Table of formation energy, density and mean nearest-neighbour distance for crystals of space group P6/mmm

With PBE in VASP, the formation energy, density and mean nearest-neighbour distance were calculated for 12 crystals of space group P6/mmm, and the table collects the results.

| crystal | formation energy (eV/atom) | density (g/cm³) | mean nearest-neighbour distance (Å) |
|---|---|---|---|
| ZrCr3B2 | -0.26 | 6.5 | 2.294 |
| LaOs3Pb2 | 0.63 | 14.5 | 2.867 |
| Cs2Zn3TeN2 | -0.15 | 4.1 | 2.504 |
| CaMg10Cd | 0.08 | 2.1 | 3.089 |
| NaAg2 | 0.00 | 6.5 | 2.869 |
| LaYRh6Sn4 | -0.62 | 9.1 | 2.771 |
| Cs2Cd3P2Se | 0.01 | 2.8 | 3.025 |
| La2O3 | -3.24 | 4.7 | 2.465 |
| YCo5 | -0.11 | 7.7 | 2.497 |
| TaCo6Ge6 | -0.21 | 9.5 | 2.451 |
| ScNi5 | -0.29 | 7.3 | 2.447 |
| ScRe6Ge6 | 0.12 | 12.6 | 2.648 |

Crystals with a higher formation energy tend to have a larger mean nearest-neighbour distance as well. The tendency does not hold for ZrCr3B2 and La2O3: the formation energy of ZrCr3B2 is higher (-0.26 eV/atom against -3.24 eV/atom), but its mean nearest-neighbour distance, 2.294 Å, is smaller than that of La2O3, 2.465 Å. A further exception is YCo5. Its formation energy of -0.11 eV/atom is higher than that of LaYRh6Sn4 (-0.62 eV/atom), yet its mean nearest-neighbour distance of 2.497 Å is smaller than the 2.771 Å of LaYRh6Sn4. No crystal in the table exceeds the formation energy of LaOs3Pb2 (0.63 eV/atom), and none falls below that of La2O3 (-3.24 eV/atom). Volumes from PBE are usually slightly larger than measured ones, which makes the densities slightly too low.